Here are 12 crystals of space group Pm that contain nitrogen, each with its lattice parameter b and lattice parameter c as calculated by PBE. The calculations were run in ABINIT 10.8.3.

| crystal | b (Å) | c (Å) |
|---|---|---|
| GaAl3N4 | 3.15 | 5.457 |
| Ga3AlN4 | 3.20 | 5.537 |
| Al2GaInN4 | 3.25 | 5.689 |
| AlGaIn2N4 | 3.36 | 5.917 |
| Al3BP2N2 | 3.38 | 5.905 |
| Al2GaBP2N2 | 3.38 | 5.919 |
| AlIn3N4 | 3.45 | 6.026 |
| GaIn3N4 | 3.49 | 6.069 |
| Al3GaP2N2 | 3.49 | 6.105 |
| Al3InP2N2 | 3.52 | 6.244 |
| Ga2In2AsN3 | 3.58 | 6.286 |
| Sc3GaN4 | 3.62 | 6.354 |

The lattice parameter b and the lattice parameter c are broadly linked, in that crystals with a larger lattice parameter b mostly show a larger lattice parameter c. Compare Al3BP2N2 and AlGaIn2N4: the lattice parameter b is larger for Al3BP2N2 (3.38 Å, against 3.36 Å), while the lattice parameter c is smaller (5.905 Å, against 5.917 Å). No crystal here exceeds Sc3GaN4 in lattice parameter b, which reaches 3.62 Å, and none falls below GaAl3N4, at 3.15 Å. Of the crystals in the table, 9 contain aluminium. Their mean lattice parameter b is 3.35 Å, against 3.56 Å for the others.